We calculated the elastic constant C12 and formation energy of 14 crystals that contain antimony with r2SCAN, using GPAW 26.7.0, and collect the results in the table below.

| crystal | structure | C12 (GPa) | formation energy (eV/atom) |
|---|---|---|---|
| KSnSb | P6_3mc | 16.32 | -0.4319 |
| Ga3SbAs2 | I-4m2 | 22.79 | -0.3516 |
| Ga2SbP | P-4m2 | 23.04 | -0.3028 |
| AlIn2Sb3 | P3m1 | 30.70 | -0.2456 |
| CdSnSb2 | I-42d | 33.59 | -0.0890 |
| InSb | zinc blende | 34.52 | -0.2543 |
| In3SbP2 | P3m1 | 38.19 | -0.2868 |
| Al4Bi2SbAs | P-42m | 39.74 | -0.1969 |
| AlSb | zinc blende | 40.74 | -0.2801 |
| Al3SbP2 | P3m1 | 44.63 | -0.5167 |
| Ga4SbAs3 | P-43m | 47.69 | -0.3770 |
| LiLuRhSb | F-43m | 84.61 | -0.9006 |
| NbFeSb | half-Heusler | 97.67 | -0.2671 |
| Rh2Sb | antifluorite | 127.87 | -0.3828 |

The highest elastic constant C12 in the table belongs to Rh2Sb (127.87 GPa) and the lowest elastic constant C12 to KSnSb (16.32 GPa). No systematic correlation between the elastic constant C12 and the formation energy is apparent in these data.